**Table of change in volume per atom and maximum atomic spin moment for manganese-doped crystals**

Using VASP and PBEsol, the change in volume per atom and maximum atomic spin moment were calculated for 9 manganese-doped crystals, as listed in the table below.

```
crystal     crystal structure                      defect  change in volume (%)  max. spin moment of an atom (μB)
ZnAl4Ni                  I422  Mn-doped, cell of 24 atoms                   0.3                               0.7
AlCu                NiAs type  Mn-doped, cell of 36 atoms                  −0.1                               2.1
TiH2                 fluorite  Mn-doped, cell of 24 atoms                  −2.4                               2.3
ZrTa2C3                 P-3m1  Mn-doped, cell of 24 atoms                  −2.3                               2.5
FeCo3Ni3Ge               P4mm  Mn-doped, cell of 32 atoms                  −0.1                               2.5
NiTe2               CdI2 type  Mn-doped, cell of 27 atoms                   1.1                               2.6
Sc2Si2O7                 C2/m  Mn-doped, cell of 33 atoms                  −1.1                               3.6
Ag                        fcc  Mn-doped, cell of 27 atoms                  −0.4                               4.1
Al2CoO4                spinel  Mn-doped, cell of 28 atoms                   0.9                               4.3
```

The change in volume per atom and the maximum atomic spin moment vary largely independently of each other across the table. Of all the crystals listed, Mn-doped Al2CoO4 comes out with the largest maximum atomic spin moment (4.3 μB), while Mn-doped ZnAl4Ni has the smallest (0.7 μB). Splitting the table helps here: 3 crystals contain nickel, with a mean maximum atomic spin moment of 1.9 μB, against 3.1 μB for the others.